For 9 sheets that contain sulfur, I calculated ionisation energy, electron affinity and minimum direct gap with LDA in Quantum ESPRESSO 7.5, and the table collects them. The crystal structures had been relaxed with r2SCAN+D3(BJ) before these calculations.

\begin{tabular}{lrrrr}
\hline
crystal & form & ionisation energy (eV) & electron affinity (eV) & minimum direct gap (eV) \\
\hline
ZrHfS4 & single layer & 6.57 & 5.514 & 1.09 \\
Hf2TiS6 & single layer & 6.37 & 5.826 & 0.54 \\
TiZnAs2S8 & single layer & 6.10 & 5.723 & 0.38 \\
InS & 3 layers & 6.16 & 5.121 & 1.06 \\
MoSeS & single layer & 5.85 & 4.269 & 1.58 \\
WMoTe2S2 & 2 layers & 5.20 & 4.129 & 1.20 \\
GaS & single layer & 6.41 & 4.005 & 2.59 \\
Bi2S3 & 2 layers & 6.35 & 5.639 & 0.71 \\
WMoSe2S2 & 3 layers & 5.34 & 4.356 & 1.35 \\
\hline
\end{tabular}

Mostly, the crystals with a larger minimum direct gap show a smaller electron affinity. ZrHfS4 goes against this: its minimum direct gap is larger than that of InS (1.09 eV against 1.06 eV), yet its electron affinity is larger, 5.514 eV against 5.121 eV. For TiZnAs2S8 the minimum direct gap is 0.38 eV, the smallest in the set, whereas GaS reaches 2.59 eV, the largest.